Computed mean nearest-neighbour distance, density and band gap for crystals of space group P2_1/c

These are calculated values, not measured ones: mean nearest-neighbour distance, density and band gap for 14 crystals of space group P2_1/c, computed with PBEsol using Quantum ESPRESSO 7.5.

| crystal | mean nearest-neighbour distance (Å) | density (g/cm³) | band gap (eV) |
|---|---|---|---|
| LaTaO4 | 2.0293 | 7.91 | 3.47 |
| Ag3O4 | 2.0339 | 7.10 | 0.00 |
| La2MgTiO6 | 2.0532 | 6.14 | 3.27 |
| Ca2TaBiO6 | 2.0936 | 6.87 | 0.15 |
| Sr2TaBiO6 | 2.1312 | 7.50 | 0.00 |
| Ba2TaBiO6 | 2.1826 | 8.19 | 0.00 |
| RuP4 | 2.2117 | 4.93 | 0.65 |
| OsP4 | 2.2134 | 6.83 | 0.53 |
| MnIrS4 | 2.2326 | 7.54 | 0.00 |
| PdSeS | 2.2805 | 6.10 | 0.00 |
| PdPtAs4 | 2.4545 | 9.29 | 0.00 |
| Pd7Se2 | 2.4564 | 10.84 | 0.00 |
| PtI2 | 2.5949 | 7.89 | 0.96 |
| MgPdTe4 | 2.7411 | 6.72 | 0.00 |

For this set, knowing the density tells you little about the band gap.